**Computed density and mean nearest-neighbour distance for a set of crystals that contain vanadium**

The table lists 10 crystals that contain vanadium with their density and mean nearest-neighbour distance, calculated with r2SCAN in GPAW. The mean atomic mass is not a calculated result. It follows from the formula.

<table>
<tr><th>crystal</th><th>structure</th><th>mean atomic mass (u)</th><th>density (g/cm³)</th><th>mean nearest-neighbour distance (Å)</th></tr>
<tr><td>NbV4Si3</td><td>I4/mcm</td><td>47.6</td><td>5.783</td><td>2.4586</td></tr>
<tr><td>Ta2VC3</td><td>I4/mmm</td><td>74.8</td><td>11.759</td><td>2.1473</td></tr>
<tr><td>V3Pt</td><td>Cu3Au type</td><td>87.0</td><td>10.338</td><td>2.7034</td></tr>
<tr><td>V3AlC2</td><td>P6_3/mmc</td><td>34.0</td><td>5.149</td><td>2.1355</td></tr>
<tr><td>V3Ga</td><td>Pm-3n</td><td>55.6</td><td>6.787</td><td>2.4582</td></tr>
<tr><td>YVSe4</td><td>I4_1/amd</td><td>76.0</td><td>4.540</td><td>2.3701</td></tr>
<tr><td>Nb2VN3</td><td>P-62m</td><td>46.5</td><td>7.627</td><td>2.1625</td></tr>
<tr><td>NbVN2</td><td>Pmm2</td><td>43.0</td><td>7.320</td><td>2.1342</td></tr>
<tr><td>V2Cl</td><td>C222</td><td>45.8</td><td>5.011</td><td>2.3931</td></tr>
<tr><td>TiVB2</td><td>Amm2</td><td>30.1</td><td>5.112</td><td>2.0410</td></tr>
</table>

A tendency is seen for the mean atomic mass to be higher in crystals whose mean nearest-neighbour distance is larger. NbV4Si3 and YVSe4 run against this. NbV4Si3 has the larger mean nearest-neighbour distance (2.4586 Å against 2.3701 Å), but its mean atomic mass, 47.6 u, is lower than the 76.0 u of YVSe4.

The mean nearest-neighbour distance of V3Pt, 2.7034 Å, is the largest mean nearest-neighbour distance in the table. At the other end stands TiVB2 with 2.0410 Å. For Ta2VC3 and V3AlC2, the mean nearest-neighbour distances nearly coincide at 2.1473 Å and 2.1355 Å, whereas the mean atomic mass is 74.8 u for Ta2VC3 and 34.0 u for V3AlC2.